### Point defects in crystals that contain silicon, with calculated maximum shift of a host atom, outward shift of the neighbours and defect formation energy

For 10 point defects in crystals that contain silicon, the maximum shift of a host atom, outward shift of the neighbours and defect formation energy were calculated with MACE-MPA-0 in MACE 0.3.16 and collected in the table below.

\begin{tabular}{lrrrrr}
\hline
crystal & crystal structure & defect & max. shift of a host atom (Å) & mean outward shift of neighbours (Å) & defect formation energy (eV) \\
\hline
SiGe2Sn & Cm & Ge-on-Si antisite (site 3 of 3), cell of 24 atoms & 0.06 & 0.05 & -0.12 \\
SiGe & C2/c & Ge-on-Si antisite, cell of 32 atoms & 0.06 & 0.04 & 0.29 \\
Si5Ge & Cm & Ge-on-Si antisite (site 5 of 10), cell of 36 atoms & 0.04 & 0.03 & 0.14 \\
Ni2Pt2Si3Ge & Pm & Si vacancy (next to 2 Ni, 4 Pt and 2 Si), cell of 31 atoms & 0.14 & -0.01 & 1.56 \\
CoNiSi4 & P4/mmm & Si vacancy, cell of 23 atoms & 0.08 & -0.01 & 1.56 \\
TaWSi4 & C2/m & Si vacancy (next to 5 Si, 3 Ta and 2 W), cell of 35 atoms & 0.09 & -0.01 & 1.98 \\
SiGeN2O & Cm & N vacancy (next to 1 Ge and 2 Si), cell of 29 atoms & 0.34 & -0.13 & 3.53 \\
CoNi3Si8 & Pmmm & Ni vacancy (site 2 of 2), cell of 23 atoms & 0.18 & -0.14 & 2.13 \\
TiSi3C4 & Pmm2 & Ti vacancy, cell of 31 atoms & 0.87 & -0.19 & 5.12 \\
Si6Ge5Sn & Cm & Si vacancy (site 4 of 6), cell of 23 atoms & 2.12 & -0.58 & 1.27 \\
\hline
\end{tabular}

Of the crystals listed, the Ti vacancy in TiSi3C4 had the highest defect formation energy, 5.12 eV, and the Ge-on-Si antisite in SiGe2Sn had the lowest defect formation energy, −0.12 eV. The table showed a tendency for crystals of higher defect formation energy to have a smaller outward shift of the neighbours. Not every crystal followed this tendency. The Si vacancy in TaWSi4, with a defect formation energy of 1.98 eV, had a higher defect formation energy than the Si vacancy in Si6Ge5Sn (1.27 eV), yet its outward shift of the neighbours of −0.01 Å was larger than the −0.58 Å of the Si vacancy in Si6Ge5Sn. Defect energies were calculated for neutral defects, with atoms exchanged with the pure elements.